This entry collects calculated values of the ionisation energy and band gap for 15 films with (110) faces that contain tellurium. All calculations were carried out in GPAW 26.7.0 at the PBEsol level.

\begin{tabular}{lrrrr}
\hline
crystal & crystal structure & film & ionisation energy (eV) & band gap (eV) \\
\hline
BaTe(110) & rock salt & 14.7 Å & 4.0 & 1.3 \\
Ga2GeTe(110) & I-42d & 12.6 Å & 4.6 & 0.5 \\
BaCaTe2(110) & – & 10 Å, Ca at the surface & 4.6 & 1.5 \\
PbTe(110) & rock salt & 13.7 Å & 4.7 & 0.7 \\
HfGeTe4(110) & Cmc2\_1 & 11.5 Å & 4.8 & 0.6 \\
ZrGeTe4(110) & Cmc2\_1 & 7.7 Å & 4.8 & 0.6 \\
HgTe(110) & zinc blende & 9.2 Å & 4.9 & 0.6 \\
LiTeH(110) & Pmc2\_1 & 3.7 Å & 5.3 & 3.2 \\
ZnCd2Te3(110) & Cmc2\_1 & 13.2 Å & 5.3 & 1.4 \\
Cd3Te2Se(110) & – & 14 Å, Se at the surface & 5.4 & 1.0 \\
SiTe2(110) & I-42d & 20.0 Å & 5.4 & 0.9 \\
AlCuTe2(110) & I-42d & 4.2 Å & 5.5 & 1.7 \\
ZnCdTeSe(110) & – & 9 Å, Se at the surface & 5.5 & 1.3 \\
MgZnTe2(110) & – & 11 Å, Te at the surface & 5.5 & 2.1 \\
SrZnTe2(110) & – & 9 Å, Zn at the surface & 5.7 & 0.2 \\
\hline
\end{tabular}

The values of the band gap and of the ionisation energy appear largely unrelated in the present selection. The 4 crystals that contain zinc have a mean ionisation energy of 5.5 eV, against 4.9 eV for the remaining entries. At the upper end of the ionisation energy values stands SrZnTe2(110), with 5.7 eV. At the lower end stands BaTe(110), with 4.0 eV.